Crystals of two elements, calculated densities of states near the Fermi level

The densities of states near the Fermi level below were calculated for 9 crystals of two elements with r2SCAN, using Quantum ESPRESSO. Structural relaxation used a different method, PBEsol. Unlike the other columns, mean atomic mass is taken from the formula rather than calculated.

| crystal | structure | DOS within 0.2 eV of the Fermi level (states/eV per atom) | mean atomic mass (u) |
|---|---|---|---|
| NiSi | CsCl type | 0.28 | 43.39 |
| Zr2Si | I4/mcm | 0.46 | 70.18 |
| PdSi | P2_13 | 0.29 | 67.25 |
| ZrS | rock salt | 0.59 | 61.64 |
| SiC | WC type | 0.27 | 20.05 |
| CoNi2 | CdI2 type | 1.02 | 58.77 |
| TiCu | CsCl type | 0.50 | 55.71 |
| WP2 | C2/m | 0.25 | 81.93 |
| Ru5Re3 | Pmm2 | 0.71 | 133.00 |

- Density of states near the Fermi level ranges from 0.25 states/eV per atom for WP2 to 1.02 states/eV per atom for CoNi2.
- In this table, mean atomic mass and density of states near the Fermi level show no clear relation.
- The 4 entries that contain silicon average 0.33 states/eV per atom in density of states near the Fermi level, against 0.61 states/eV per atom for all other entries.